**Crystals that contain tin: volume per atom and static permittivity**

Below are the volume per atom and static permittivity of 9 crystals that contain tin. All values come from calculations with r2SCAN in the unnamed plane-wave code.

```
crystal            volume per atom (Å³)  static relative permittivity
SiGe4SnN8 (Pm)                   12.600                         10.42
Mg2SnS3 (Immm)                   20.255                         69.11
Mg3ZnSiSnO8 (R3m)                10.445                         10.64
Hf3SnO8 (Immm)                   12.468                         21.57
SnSiO4 (Cmmm)                     9.850                         12.52
CaSnF6 (Fm-3m)                   18.698                          4.44
HfSnO4 (Cm)                      14.299                         10.53
HfSn3O8 (P2)                     11.976                         13.64
Mg2GeSnO6 (R3)                   10.282                         10.31
```

Across this set, the volume per atom does not follow the static permittivity in any clear way. At 69.11, the static permittivity of Mg2SnS3 is the highest in the set. That of CaSnF6, 4.44, is the lowest.